Computed effective hole mass, effective electron mass and band gap across crystals of four elements

For this exercise we computed the effective hole mass, effective electron mass and band gap of 8 crystals of four elements with PBEsol, using FLEUR, and collected the results in the following table. Before these calculations, all structures were relaxed with a different method, PBE+D3(BJ). The column with the mean atomic mass is derived from the formula and does not come from the calculations.

```
crystal    structure  mean atomic mass (u)  hole mass (mₑ)  electron mass (mₑ)  band gap (eV)
BiAsTeSe2        R3m                 113.9           0.161                 0.1            0.4
InBiTeSe2        R3m                 121.9           0.409                 0.2            0.4
HfSnSe3S        P3m1                  94.4           0.561                 0.4            0.4
GaInSeS          R3m                  73.9           0.194                 0.1            0.4
WMoSe2S2       P-6m2                  83.6           0.746                 0.6            0.6
WMoTe2Se2       P3m1                 115.5           1.040                 0.5            0.6
LiAuICl         Pmm2                  91.6           0.495                 0.3            1.2
LuTlPI           R3m                 134.3           0.455                 0.6            1.5
```

As a rule, though not without exceptions, the crystals whose effective electron mass is larger are also those whose effective hole mass is larger. You can see an exception in LuTlPI and HfSnSe3S: LuTlPI has the larger effective electron mass of the two, 0.6 mₑ compared with 0.4 mₑ, and still its effective hole mass (0.455 mₑ) is smaller than that of HfSnSe3S (0.561 mₑ).